## Screening results: shear modulus and lattice parameter a for crystals of space group Pmmm that contain platinum

This table brings together the shear modulus and lattice parameter a of 10 crystals of space group Pmmm that contain platinum. The numbers come from calculations with EAM in LAMMPS. Not every crystal here is known to be makeable. Calculations of this kind can't settle that, and some exist only on paper.

| crystal | shear modulus (GPa) | a (Å) |
|---|---|---|
| Ni3Pd2Pt3 | 60.96 | 3.7996 |
| Fe3Ni7Pt2 | 60.95 | 3.5720 |
| Pd5Pt | 57.27 | 2.7412 |
| Fe3Ni4Pt | 57.16 | 2.5205 |
| FeCoNi2Pd2Pt2 | 56.24 | 3.5819 |
| Fe3Ni5Pt4 | 54.03 | 3.6089 |
| Fe2Co2Ni2PdPt | 53.37 | 3.6290 |
| Fe2CoNi2Pd2Pt | 52.71 | 3.6115 |
| Fe4CoNiPt2 | 41.61 | 2.5667 |
| Fe11NiPt4 | 33.80 | 3.6283 |

The shear modulus spans from 33.80 GPa for Fe11NiPt4 up to 60.96 GPa for Ni3Pd2Pt3. Sorting by shear modulus leaves the lattice parameter a without a clear pattern.